I ran G0W0@PBE calculations in VASP on 7 crystals that contain tellurium, and the table below collects their band gaps. All calculations start from structures relaxed with LDA. The mean atomic mass needs no calculation. It is fixed by the formula.

| crystal | structure | mean atomic mass (u) | band gap (eV) |
|---|---|---|---|
| Tl2TeCl6 | Fm-3m | 83 | 3.3 |
| ZnTe | wurtzite | 96 | 2.5 |
| Cs2TeCl6 | Fm-3m | 67 | 3.9 |
| ZnCdTeSe | Pmm2 | 96 | 1.4 |
| K2TeCl6 | Fm-3m | 46 | 3.6 |
| Rb2TeCl6 | Fm-3m | 57 | 3.7 |
| PbTe | zinc blende | 167 | 0.7 |

Cs2TeCl6 has the largest band gap here (3.9 eV), while PbTe has the smallest (0.7 eV). The mean atomic mass and the band gap tend to move in opposite directions in this table. Compare Cs2TeCl6 with K2TeCl6: Cs2TeCl6 has the higher mean atomic mass (67 u versus 46 u), but a band gap (3.9 eV) that is larger than that of K2TeCl6 (3.6 eV). The series K2TeCl6 3.6 eV, Rb2TeCl6 3.7 eV, Cs2TeCl6 3.9 eV varies a single element down its group. The band gap rises throughout. Averaged over the 4 crystals that contain chlorine, the band gap is 3.6 eV, against 1.5 eV for the rest.